### Comparing crystals that contain cobalt by minimum optical phonon frequency, maximum zone-centre phonon frequency without LO shift and mean nearest-neighbour distance

Below you will find 9 crystals that contain cobalt. Their minimum optical phonon frequency, maximum zone-centre phonon frequency without LO shift and mean nearest-neighbour distance were calculated with MACE-MPA-0, and MACE was the program used.

| crystal | structure | min. optical phonon at Γ (cm⁻¹) | max. phonon at Γ, no LO shift (cm⁻¹) | mean nearest-neighbour distance (Å) |
|---|---|---|---|---|
| MgCoPCl | I-4m2 | -109.2 | 386.2 | 2.476 |
| TiCoSiGe | Pmn2_1 | -63.8 | 328.6 | 2.422 |
| CoMoSi4 | Cmme | -39.4 | 378.8 | 2.455 |
| K2FeCoSe4 | C2 | 42.7 | 256.2 | 2.578 |
| CoCuAgIr | P3m1 | 47.4 | 222.9 | 2.585 |
| Co4NiSi10 | R-3m | 69.1 | 359.7 | 2.313 |
| Al2Ga2CoAu | R-3m | 77.8 | 287.3 | 2.425 |
| MnFeCoNi | P2/m | 112.1 | 260.6 | 2.505 |
| FeCoPt2 | I-4m2 | 120.1 | 181.3 | 2.671 |

One trend stands out: when the maximum zone-centre phonon frequency without LO shift is higher, the mean nearest-neighbour distance is in most cases smaller. Exceptions do occur, such as MgCoPCl compared with TiCoSiGe. With 386.2 cm⁻¹ against 328.6 cm⁻¹, MgCoPCl has the higher maximum zone-centre phonon frequency without LO shift, but its mean nearest-neighbour distance (2.476 Å) is larger than that of TiCoSiGe (2.422 Å). Looking down the column, FeCoPt2 has the largest mean nearest-neighbour distance in the table (2.671 Å), while Co4NiSi10 has the smallest (2.313 Å). In this table, a negative phonon frequency stands for an imaginary frequency. An imaginary frequency tells us that the structure is not stable in this form.